For 16 films that contain aluminium, the mean nearest-neighbour distance and surface energy were calculated with PET-MAD-S 1.6 using UPET 0.3.1, and the results are given below.

```
crystal            crystal structure    film  mean nearest-neighbour distance (Å)  surface energy (J/m²)
LiAlS2(11-20)                   P3m1   7.5 Å                                 2.22                  0.347
Al2BAs3(11-20)                  P3m1   3.8 Å                                 2.19                  0.528
AlGa2SbAs2(11-20)               P3m1   4.2 Å                                 2.44                  0.538
CaAl2C2(110)                    P2/m   7.5 Å                                 2.05                  0.634
AlGa(100)                       Cmmm  18.2 Å                                 2.81                  0.710
Al4GaSbAs4(11-20)                R3m   8.2 Å                                 2.45                  0.746
Al3As2P(010)                      Cc   6.0 Å                                 2.37                  0.951
LaAl2BiO6(100)                 I-42m   5.4 Å                                 1.91                  1.201
Al2O3(11-20)                     R3m   6.0 Å                                 1.77                  1.277
Al2Cu(100)                      C2/m  15.9 Å                                 2.57                  1.291
AlAgO2(11-20)                   R-3m   8.7 Å                                 1.90                  1.359
ZrAl2(10-10)                P6_3/mmc   9.2 Å                                 2.74                  1.831
AlBN2(010)                        Cm   6.7 Å                                 1.54                  2.176
TiAl(001)                       C2/m   4.3 Å                                 2.64                  2.245
AlB2(11-20)                   P6/mmm   6.0 Å                                 1.91                  2.440
TiNbAl2Ru4(10-10)               R-3m   6.2 Å                                 2.52                  3.108
```

The largest mean nearest-neighbour distance was found for AlGa(100), at 2.81 Å. The smallest mean nearest-neighbour distance belonged to AlBN2(010), at 1.54 Å. In these results, surface energy and mean nearest-neighbour distance did not appear to be related in any clear way.